**Table of mean nearest-neighbour distance and surface energy, films with (001) faces**

Calculations with SevenNet-0 in SevenNet gave the mean nearest-neighbour distance and surface energy shown here. The set covers 13 films with (001) faces.

```
crystal	crystal structure	film	mean nearest-neighbour distance (Å)	surface energy (J/m²)
InTe(001)	rock salt	9.4 Å	3.0275	0.1
PtS2(001)	Pnnm	5.5 Å	2.2231	0.2
BiPO4(001)	Cmcm	10.8 Å	1.6836	0.3
ZnF2(001)	rutile	4.8 Å	1.9049	0.7
ZrN(001)	rock salt	20.5 Å	2.2542	1.1
CrGe(001)	P2_13	9.4 Å	2.4947	1.1
Pd(001)	fcc	9.8 Å	2.7395	1.2
ZrNi4As2(001)	P4_2/mnm	9.3 Å	2.4154	1.3
ZrNi(001)	Cmcm	6.0 Å	2.5737	1.7
MnSi(001)	P2_13	9.0 Å	2.3217	1.8
Zr2Cu(001)	I4/mmm	5.5 Å	2.7678	1.8
ZrTiO4(001)	P2_1	15.4 Å	1.9788	2.0
W2C(001)	Pbcn	10.4 Å	2.0863	3.9
```

Top of the range in surface energy: W2C(001), 3.9 J/m². Bottom: InTe(001), 0.1 J/m². Sorting by mean nearest-neighbour distance does not sort the surface energy in any clear way.